The longitudinal speed of sound, bulk modulus and basal-plane thermal expansion coefficient at 300 K of crystals that contain nitrogen

The table summarizes PBEsol results from VASP 6.6.1 for the longitudinal speed of sound, bulk modulus and basal-plane thermal expansion coefficient at 300 K of 6 crystals that contain nitrogen.

```
crystal   structure  longitudinal speed of sound (km/s)  bulk modulus (GPa)  basal-plane thermal expansion coefficient at 300 K (×10⁻⁶/K)
TiN        P6_3/mmc                               8.955                 241                                                          4.84
Sc3InN4      I4/mmm                               8.410                 203                                                          8.63
Y2ScAlN4       R-3m                               8.094                 192                                                          9.84
InAlN2         P3m1                               6.890                 162                                                          4.33
GaInN2         P3m1                               6.142                 153                                                          4.99
YAlN2          P3m1                               6.745                 140                                                          7.67
```

Looking down the table, the crystals with a higher longitudinal speed of sound mostly show a higher bulk modulus as well. Not every crystal follows this pattern. Compare YAlN2 and GaInN2, whose longitudinal speed of sound values are 6.745 km/s and 6.142 km/s, respectively. Although the longitudinal speed of sound of YAlN2 is higher, its bulk modulus (140 GPa) is lower than that of GaInN2 (153 GPa). Among these crystals, TiN has the highest bulk modulus at 241 GPa, while YAlN2 has the lowest at 140 GPa.